For 9 crystals of two elements, the table gives the Debye temperature and volume per atom. These are calculated values, obtained with BLYP in SIESTA. The mean atomic mass in the table is taken from the formula, not from the calculations.

```
crystal	structure	elastic Debye temperature (K)	volume per atom (Å³)	mean atomic mass (u)
NbN	rock salt	544.9	11.31	53.46
ScN	rock salt	857.7	11.87	29.48
ZrN	rock salt	638.4	12.62	52.62
ZnO	zinc blende	445.0	12.76	40.69
VIr	P4/mmm	364.1	14.45	121.58
WO3	ReO3 type	575.4	14.46	57.96
WO3	P4/nmm	474.9	14.77	57.96
WO3	P6/mmm	554.5	15.66	57.96
YAu	CsCl type	199.4	23.73	142.94
```

The Debye temperature spans a range from 199.4 K for YAu up to 857.7 K for ScN, which mark the lowest and highest values in the set. By and large, the Debye temperature and the mean atomic mass move in opposite directions here: where the Debye temperature is higher, the mean atomic mass is usually lower. There are exceptions, WO3 (ReO3 type) among them. Its Debye temperature (575.4 K) is higher than that of ZnO (445.0 K), while its mean atomic mass (57.96 u) is higher than that of ZnO (40.69 u). Averaged over the 3 crystals that contain nitrogen, the Debye temperature is 680.3 K, compared with 435.6 K for the rest.